# Minimum optical phonon frequency, elastic constant C44 and heat capacity at 300 K of crystals of space group P4/mmm that contain platinum

The table lists the minimum optical phonon frequency, elastic constant C44 and heat capacity at 300 K of 11 crystals of space group P4/mmm that contain platinum. All values were calculated with PET-OMAD-S in UPET.

| crystal | min. optical phonon at Γ (cm⁻¹) | C44 (GPa) | isobaric heat capacity at 300 K (J/(K·mol of atoms)) |
|---|---|---|---|
| VPt | 176.1 | 173.1 | 23.6 |
| TaPt | 112.6 | 146.9 | 24.5 |
| AlCuPt2 | 98.0 | 96.0 | 23.9 |
| ZnPt | 157.2 | 80.1 | 24.6 |
| Ti2PtW | 120.3 | 71.5 | 23.8 |
| AlPt5P | 66.7 | 70.3 | 24.0 |
| InPt5P | 58.9 | 48.5 | 24.2 |
| AuPt | 107.3 | 41.1 | 25.0 |
| Hg2Pt | 48.6 | 31.4 | 24.8 |
| K2PtCl4 | 82.3 | 8.1 | 24.8 |
| K2PtBr4 | 48.4 | 5.9 | 25.9 |

- Of the crystals listed, K2PtBr4 has the highest heat capacity at 300 K, at 25.9 J/(K·mol of atoms). The lowest heat capacity at 300 K belongs to VPt, at 23.6 J/(K·mol of atoms).
- The data show a tendency for the heat capacity at 300 K and the elastic constant C44 to move in opposite directions. A crystal with a higher heat capacity at 300 K mostly has a lower elastic constant C44.
- The trend does not hold for TaPt relative to Ti2PtW. The heat capacity at 300 K is higher for TaPt (24.5 J/(K·mol of atoms)) than for Ti2PtW (23.8 J/(K·mol of atoms)). The elastic constant C44 of TaPt (146.9 GPa) is nonetheless higher than that of Ti2PtW (71.5 GPa).